UPET was used with PET-OMat-S to calculate maximum shift of a host atom and outward shift of the neighbours. The calculations cover 12 arsenic vacancies. The table below gives the results.

\begin{tabular}{lrrrr}
\hline
crystal & crystal structure & defect & max. shift of a host atom (Å) & mean outward shift of neighbours (Å) \\
\hline
Ga6Sb2As3P & P3m1 & As vacancy (site 1 of 3), cell of 35 atoms & 2.689 & -0.67 \\
Al3Ga3SbAs5 & P3m1 & As vacancy (site 1 of 5), cell of 35 atoms & 1.104 & -0.44 \\
SrNiAgAs2 & I-4m2 & As vacancy, +2\% biaxial strain in the (001) plane, cell of 24 atoms & 0.864 & -0.24 \\
Al4SbAsP2 & P-42m & As vacancy, cell of 31 atoms & 0.574 & -0.28 \\
Al3Ga2SbAs4 & R3m & As vacancy (site 1 of 4), cell of 29 atoms & 0.538 & -0.18 \\
GaIn2As2P & Cm & As vacancy (next to 1 Ga and 3 In), cell of 35 atoms & 0.467 & -0.13 \\
Al4GaAs5 & Imm2 & As vacancy (next to 2 Al and 2 Ga), cell of 29 atoms & 0.379 & -0.18 \\
Al2Ga2AsN3 & P3m1 & As vacancy, cell of 31 atoms & 0.321 & -0.23 \\
Al3As2P & P3m1 & As vacancy (site 2 of 2), cell of 53 atoms & 0.265 & -0.11 \\
AlAs & wurtzite & As vacancy, cell of 71 atoms & 0.169 & -0.16 \\
WMoAsP3 & Cm & As vacancy, cell of 35 atoms & 0.169 & -0.04 \\
NiAs2O6 & P-31m & As vacancy, cell of 26 atoms & 0.131 & 0.06 \\
\hline
\end{tabular}

Crystals with a larger maximum shift of a host atom mostly have a smaller outward shift of the neighbours. The tendency does not hold for every pair. For the As vacancy in GaIn2As2P, the maximum shift of a host atom is larger than for the As vacancy in Al2Ga2AsN3 (0.467 Å and 0.321 Å), but the outward shift of the neighbours is larger (−0.13 Å and −0.23 Å). The maximum shift of a host atom is largest for the As vacancy in Ga6Sb2As3P (2.689 Å) and smallest for the As vacancy in NiAs2O6 (0.131 Å). Of the crystals in the table, 4 contain antimony. Their mean maximum shift of a host atom is 1.226 Å. For the rest the mean is 0.346 Å.